## Computed density of states near the Fermi level and net spin moment per atom for films with (110) faces

The table lists the density of states near the Fermi level and net spin moment per atom of 8 films with (110) faces, calculated with PBE in Quantum ESPRESSO 7.5.

| crystal | crystal structure | film | DOS within 0.2 eV of the Fermi level (states/eV per atom) | net moment per atom (μB) |
|---|---|---|---|---|
| FeNi2(110) | I4/mmm | 5.3 Å | 1.2 | 1.4 |
| AlFe(110) | CsCl type | 4.1 Å | 0.9 | 1.1 |
| FeCu3(110) | P4/mmm | 5.4 Å | 0.7 | 0.7 |
| ZrMnInAu(110) | P4mm | 4.9 Å | 0.8 | 0.7 |
| NiPt(110) | P4/mmm | 3.8 Å | 1.6 | 0.6 |
| Ni3Pd2(110) | I4/mmm | 3.8 Å | 1.8 | 0.6 |
| Co2Rh3Re5(110) | – | 10 Å, Co at the surface | 1.3 | 0.2 |
| HfCoSi(110) | – | 8 Å, Co at the surface | 0.8 | 0.0 |

The largest net spin moment per atom in the table belongs to FeNi2(110) (1.4 μB), the smallest net spin moment per atom to HfCoSi(110) (0.0 μB). The values of density of states near the Fermi level scatter without a clear dependence on net spin moment per atom. The 3 crystals that contain iron have a mean net spin moment per atom of 1.1 μB, the others one of 0.4 μB.